The table lists the mean nearest-neighbour distance and elastic constant C12 of 6 crystals of space group P-42m, calculated with PBEsol in VASP. Unlike the other columns, the mean atomic mass was fixed by the formula alone.

| crystal | mean nearest-neighbour distance (Å) | mean atomic mass (u) | C12 (GPa) |
|---|---|---|---|
| YScAl2N4 | 1.9972 | 30.5 | 139 |
| ScAlGa2N4 | 1.9422 | 33.4 | 150 |
| Y2ScAlN4 | 2.0511 | 38.2 | 118 |
| Ga4SbAsP2 | 2.4247 | 67.2 | 50 |
| ZnIn2Se4 | 2.5044 | 87.3 | 30 |
| Hg4TeSe2S | 2.6288 | 140.0 | 45 |

As a tendency, crystals with a higher elastic constant C12 showed a smaller mean nearest-neighbour distance. Hg4TeSe2S and ZnIn2Se4 went against this. Hg4TeSe2S had the higher elastic constant C12, 45 GPa against 30 GPa, but its mean nearest-neighbour distance, 2.6288 Å, was larger than the 2.5044 Å of ZnIn2Se4. For the crystals that contain scandium, 3 in all, the mean elastic constant C12 came to 136 GPa. The others averaged 42 GPa. For elastic constant C12, the extremes were ScAlGa2N4 at 150 GPa and ZnIn2Se4 at 30 GPa.

The calculations gave no answer on whether each of these crystals can be made. Some have been described only on paper.